The table below collects the calculated lattice parameter a and effective electron mass of 9 crystals of space group I4_1/a, obtained with WC in SIESTA.

| crystal | a (Å) | electron mass (mₑ) |
|---|---|---|
| BaMoSe4 | 6.5511 | 1.0 |
| MgCu2O4 | 5.3874 | 2.2 |
| NaReO4 | 5.3463 | 3.0 |
| Li4AsH | 5.3456 | 0.3 |
| AgReO4 | 5.3116 | 1.0 |
| LiYF4 | 5.1859 | 0.6 |
| LiLuF4 | 5.1421 | 0.6 |
| SbAsO4 | 5.0731 | 0.6 |
| InAsO4 | 4.8848 | 0.2 |

Across the table, the effective electron mass is largest for NaReO4 (3.0 mₑ) and smallest for InAsO4 (0.2 mₑ). Broadly, the effective electron mass and the lattice parameter a move in the same direction: the larger the one, the larger the other, with some exceptions.

Against this tendency, NaReO4 has a larger effective electron mass than BaMoSe4 (3.0 mₑ against 1.0 mₑ) but a smaller lattice parameter a (5.3463 Å against 6.5511 Å). For the 3 crystals that contain arsenic, the effective electron mass averages 0.4 mₑ, whereas the other crystals average 1.4 mₑ.